The table below lists the mean nearest-neighbour distance and surface energy of 9 films that contain tin, which I calculated with MACE-MPA-0+D3(BJ) in MACE 0.3.16.

| crystal | crystal structure | film | mean nearest-neighbour distance (Å) | surface energy (J/m²) |
|---|---|---|---|---|
| GeSnO4(001) | P2_1/c | 10.3 Å | 1.8956 | 1.6 |
| Si3Ge6SnPb2(10-10) | P31m | 18.7 Å | 2.4952 | 0.7 |
| ZnSn2O5(001) | Cmcm | 5.1 Å | 1.9876 | 1.9 |
| PtSnS(001) | P2_13 | 6.1 Å | 2.4232 | 0.8 |
| ScAuSn(110) | half-Heusler | 11.5 Å | 2.7712 | 1.5 |
| SnS2(001) | Fd-3m | 7.8 Å | 2.5197 | 0.6 |
| BeSnAs2(11-20) | R3m | 8.0 Å | 2.3510 | 0.8 |
| TiNiSn(110) | half-Heusler | 4.1 Å | 2.3748 | 2.0 |
| SnSiO4(110) | C222_1 | 15.4 Å | 1.6966 | 0.6 |

The smallest mean nearest-neighbour distance belonged to SnSiO4(110) (1.6966 Å) and the largest mean nearest-neighbour distance to ScAuSn(110) (2.7712 Å). The surface energy did not follow the mean nearest-neighbour distance in any clear way here.